# Crystals of space group C2/c: calculated band gaps

This table gives band gaps for 8 crystals of space group C2/c. The values are not measured. They were calculated with PBEsol, using SIESTA. All structures had first been relaxed with r2SCAN. The properties were then calculated with another method. The mean atomic mass follows from the chemical formula alone, so it is not a calculated result.

```json
[
  {"crystal": "K2CO3", "mean atomic mass (u)": 23, "band gap (eV)": 3.961},
  {"crystal": "Ta2O5", "mean atomic mass (u)": 63, "band gap (eV)": 3.008},
  {"crystal": "NaMgBO3", "mean atomic mass (u)": 18, "band gap (eV)": 3.813},
  {"crystal": "LuAlSi2O7", "mean atomic mass (u)": 34, "band gap (eV)": 4.261},
  {"crystal": "Zr2HfO", "mean atomic mass (u)": 94, "band gap (eV)": 0.000},
  {"crystal": "LuTiSi2O7", "mean atomic mass (u)": 36, "band gap (eV)": 0.000},
  {"crystal": "NbVO4", "mean atomic mass (u)": 35, "band gap (eV)": 0.000},
  {"crystal": "NaCaBO3", "mean atomic mass (u)": 20, "band gap (eV)": 3.223}
]
```

In general, the band gap is smaller where the mean atomic mass is higher, although there are exceptions. Compare Ta2O5 and NbVO4. Ta2O5 has the higher mean atomic mass, 63 u against 35 u. Its band gap, however, is larger: 3.008 eV against 0.000 eV.